This table gives calculated values of the effective electron mass, band gap and effective hole mass for 9 crystals that contain aluminium. The calculations used PBEsol+D3(BJ) and were carried out in VASP 6.6.1.

```
crystal            electron mass (mₑ)  band gap (eV)  hole mass (mₑ)
AlGa2N3 (P6_3mc)                 0.22            2.6            0.60
AlP (zinc blende)                0.31            1.4            0.35
AlGa2P3 (P6_3mc)                 0.32            1.3            0.31
Al4AsP3 (P-43m)                  0.29            1.1            0.32
AlGa2As3 (P6_3mc)                0.06            0.9            0.16
Al2TeSe (R3m)                    0.34            0.7            0.27
GaAlSb2 (P-4m2)                  0.12            0.5            0.11
GaAlSb2 (Pmn2_1)                 0.15            0.5            0.15
Al2In4As5P (P3m1)                0.05            0.5            0.12
```

The series AlGa2N3 2.6 eV, AlGa2P3 1.3 eV, AlGa2As3 0.9 eV, in which one element is exchanged for heavier members of its group, shows a band gap that decreases at each step. A larger effective hole mass is, for the most part, accompanied by a larger band gap. Al4AsP3 and AlGa2P3 do not follow the tendency. The effective hole mass is 0.32 mₑ for Al4AsP3 and 0.31 mₑ for AlGa2P3, so larger for Al4AsP3, while the band gap of Al4AsP3 (1.1 eV) is smaller than that of AlGa2P3 (1.3 eV).